We calculated the minimum direct gap, ionisation energy and electron affinity for 13 films that contain strontium and collected the results in the table below. The method was PBE, and the program was VASP. Before these calculations, the crystal structures had been relaxed with PBEsol.

| crystal | crystal structure | film | minimum direct gap (eV) | ionisation energy (eV) | electron affinity (eV) |
|---|---|---|---|---|---|
| SrPbF4(110) | – | 8 Å, Pb at the surface | 5.161 | 6.120 | 1.71 |
| SrHfO3(100) | I4/mcm | 11.4 Å | 3.975 | 6.020 | 2.07 |
| SrCaO4(100) | I422 | 4.9 Å | 2.433 | 4.025 | 1.68 |
| Sr2TiO4(001) | I4/mmm | 18.8 Å | 2.144 | 4.018 | 1.99 |
| Sr2PH(11-20) | P3m1 | 8.8 Å | 1.407 | 3.261 | 1.90 |
| Ba3Sr2S5(110) | – | 11 Å, Sr at the surface | 1.652 | 4.093 | 2.44 |
| SrF2(111) | fluorite | 13.3 Å | 6.533 | 7.705 | 1.24 |
| SrZnNF(100) | P4/nmm | 5.5 Å | 0.806 | 3.460 | 2.73 |
| SrMoSnO6(11-20) | P312 | 10.7 Å | 1.590 | 6.885 | 5.30 |
| SrZnTe2(110) | – | 9 Å, Zn at the surface | 0.197 | 5.667 | 5.47 |
| BaSrBiCl(110) | P4/mmm | 13.2 Å | 0.277 | 3.225 | 2.95 |
| SrMgS2(001) | – | 10 Å, Sr at the surface | 1.951 | 4.470 | 2.52 |
| SrTe(110) | rock salt | 7.0 Å | 0.999 | 3.758 | 2.76 |

The electron affinity and the minimum direct gap tended to move in opposite directions. Crystals whose electron affinity was larger mostly had a minimum direct gap that was smaller. Not all crystals followed this. Compared with SrZnNF(100), SrMoSnO6(11-20) had a larger electron affinity, 5.30 eV against 2.73 eV, and still a larger minimum direct gap, 1.590 eV against 0.806 eV.